# Calculation results for films that contain copper, surface energy and work function

The table lists the surface energy and work function of 13 films that contain copper. All values were calculated with PBE in VASP 6.6.1.

```
crystal,crystal structure,film,surface energy (J/m²),work function (eV)
TiCu(100),P4/nmm,6.3 Å,2.008,3.589
Al2Cu2Pt(001),C2/m,8.9 Å,1.421,3.793
CuAuSn8(010),C222,17.6 Å,0.342,3.989
CoCuSi2(010),Pmc2_1,11.5 Å,1.583,3.991
In2Cu(010),C2/m,7.1 Å,0.391,4.104
NaCu4Sb2(11-20),R-3m,4.3 Å,0.646,4.174
Cu5W(10-10),P6_322,7.8 Å,1.984,4.176
AlNiCu(100),Imm2,9.7 Å,1.815,4.321
Al4Cu(001),C2/m,5.9 Å,1.004,4.393
Al6CuPt2(100),I4/mmm,6.2 Å,1.320,4.494
Al3CuIr(11-20),P3m1,8.4 Å,1.478,4.632
AlCu5(100),C2/m,12.7 Å,1.339,4.885
CuPt(11-20),R-3m,4.1 Å,1.900,4.912
```

For CuPt(11-20), the work function is 4.912 eV. No other crystal here reaches that. At the other end stands TiCu(100), with 3.589 eV. The surface energy and the work function are not clearly related here.